A table of crystals of three elements with minimum direct gap, density and mean nearest-neighbour distance

We ran AM05 in SIESTA 5.4.2 on 15 crystals of three elements. What came out is the minimum direct gap, density and mean nearest-neighbour distance you see in the table.

| crystal | structure | minimum direct gap (eV) | density (g/cm³) | mean nearest-neighbour distance (Å) |
|---|---|---|---|---|
| Na3Li2Cl5 | C2/m | 5.38 | 2.09 | 2.682 |
| Si3GeO8 | P3 | 4.64 | 2.50 | 1.638 |
| LiTaO3 | R3c | 3.68 | 7.37 | 1.945 |
| CdTiO3 | R-3 | 3.10 | 5.83 | 1.952 |
| BaSb2O6 | P-31m | 2.94 | 5.40 | 2.112 |
| NaNbO3 | Amm2 | 2.85 | 4.37 | 2.024 |
| Mg2SnO4 | Imma | 2.41 | 4.59 | 2.044 |
| YTlSe2 | R-3m | 2.03 | 6.57 | 2.970 |
| RbBiO2 | C2/c | 1.99 | 6.23 | 2.320 |
| TiGeO4 | P-4m2 | 1.76 | 5.21 | 1.868 |
| SnPbO3 | cubic perovskite | 1.69 | 8.92 | 2.227 |
| CsBr2F | P4/mmm | 1.66 | 3.84 | 2.571 |
| MgZn3O4 | I-42m | 1.45 | 4.94 | 1.979 |
| GeSn3O8 | R3m | 1.11 | 2.82 | 1.851 |
| Zn3Cd2O5 | Imm2 | 0.23 | 6.19 | 2.016 |

The minimum direct gap runs from 0.23 eV for Zn3Cd2O5 up to 5.38 eV for Na3Li2Cl5. The minimum direct gap doesn't tell you much about the density here. They aren't related in any clear way. Compare SnPbO3 and CsBr2F. The minimum direct gap is almost the same, 1.69 eV and 1.66 eV. The density isn't: 8.92 g/cm³ against 3.84 g/cm³.